The table lists 12 films that contain gold with their electron affinity and ionisation energy. We calculated these values with PBE, using the unnamed code.

\begin{tabular}{lrrrr}
\hline
crystal & crystal structure & film & electron affinity (eV) & ionisation energy (eV) \\
\hline
CsAu(110) & CsCl type & 9.3 Å & 2.4 & 3.886 \\
K6Au6Ge3Te4Se8(010) & – & 10 Å, Te at the surface & 3.7 & 5.030 \\
Au4N3F3(100) & C2 & 17.9 Å & 5.8 & 5.963 \\
CsAuBr3(100) & I4/mmm & 4.0 Å & 5.1 & 5.557 \\
YAuS2(11-20) & P3m1 & 4.4 Å & 3.3 & 4.856 \\
AuPS4(100) & I-4 & 6.6 Å & 5.1 & 6.202 \\
K2Au2GeSe4(001) & Fddd & 11.8 Å & 3.4 & 4.938 \\
RbAu(110) & CsCl type & 14.8 Å & 2.8 & 3.568 \\
CoAuSe2C2(010) & Pc & 5.6 Å & 4.4 & 4.561 \\
K6Au6Ge3Se8S4(010) & – & 10 Å, S at the surface & 3.6 & 5.118 \\
BaAu2PbO4(010) & C2/m & 7.6 Å & 4.6 & 4.814 \\
AuGe2SbTe5(11-20) & P3m1 & 8.6 Å & 4.3 & 4.656 \\
\hline
\end{tabular}

At 6.202 eV, AuPS4(100) shows the highest ionisation energy of the set. RbAu(110) shows the lowest, with 3.568 eV. In most cases, the crystals with a larger electron affinity also have a higher ionisation energy.

Compare CoAuSe2C2(010) with K2Au2GeSe4(001). The electron affinity is larger for CoAuSe2C2(010) (4.4 eV against 3.4 eV). The ionisation energy is lower for CoAuSe2C2(010) (4.561 eV against 4.938 eV). BaAu2PbO4(010) and K6Au6Ge3Se8S4(010) form one more exception. The larger electron affinity belongs to BaAu2PbO4(010) (4.6 eV, compared with 3.6 eV for K6Au6Ge3Se8S4(010)). The ionisation energy of BaAu2PbO4(010), at 4.814 eV, is lower than the 5.118 eV found for K6Au6Ge3Se8S4(010).